Listed in this table are 11 point defects in crystals that contain hafnium, together with their maximum shift of a host atom, outward shift of the neighbours and gap between filled and empty levels. All values were calculated with PBEsol using VASP.

```
crystal    crystal structure                                               defect  max. shift of a host atom (Å)  mean outward shift of neighbours (Å)  gap between filled and empty levels (eV)
Hf2SiGeO8                I-4    Ge-on-Hf antisite (site 1 of 2), cell of 24 atoms                           0.22                                −0.031                                     2.200
Hf3TiO8                I-42m            O vacancy (3-fold site), cell of 23 atoms                           0.23                                −0.020                                     0.450
HfGeSn2O8               Immm  O vacancy (next to 1 Ge and 2 Sn), cell of 23 atoms                           0.19                                −0.020                                     0.752
Zr2HfTiO8                I-4    Hf-on-Zr antisite (8-fold site), cell of 24 atoms                           0.02                                −0.015                                     3.369
ZrHfO4                I4_1md                  Zr-on-Hf antisite, cell of 24 atoms                           0.02                                 0.014                                     3.640
ZrHf2GeO8               P2/m                  Zr-on-Hf antisite, cell of 24 atoms                           0.02                                 0.017                                     2.523
HfBrN                      –                   N vacancy, sheet, cell of 23 atoms                           0.10                                 0.045                                     0.000
ZrHf2TiO8                 Pm           Hf vacancy (site 2 of 2), cell of 23 atoms                           1.45                                 0.118                                     0.000
CeHfO4                  C2/c                  Ce-on-Hf antisite, cell of 24 atoms                           0.26                                 0.127                                     2.017
ZrHfGe2O8              I-4m2    Zr-on-Ge antisite (site 2 of 2), cell of 36 atoms                           0.16                                 0.150                                     4.221
HfTiPb2O6               Amm2                         Pb vacancy, cell of 29 atoms                           0.36                                 0.284                                     0.000
```

Taking separately the 5 crystals that contain zirconium, one obtains a mean gap between filled and empty levels of 2.751 eV. The remaining crystals give 0.903 eV. The gap between filled and empty levels generally decreases as the maximum shift of a host atom increases. Where the maximum shift of a host atom is larger, the gap between filled and empty levels is for the most part smaller. The tendency does not hold for the Ce-on-Hf antisite in CeHfO4 and the N vacancy in HfBrN. With a maximum shift of a host atom of 0.26 Å, the Ce-on-Hf antisite in CeHfO4 lies above the N vacancy in HfBrN at 0.10 Å, yet the gap between filled and empty levels of the Ce-on-Hf antisite in CeHfO4 is larger, with 2.017 eV against 0.000 eV.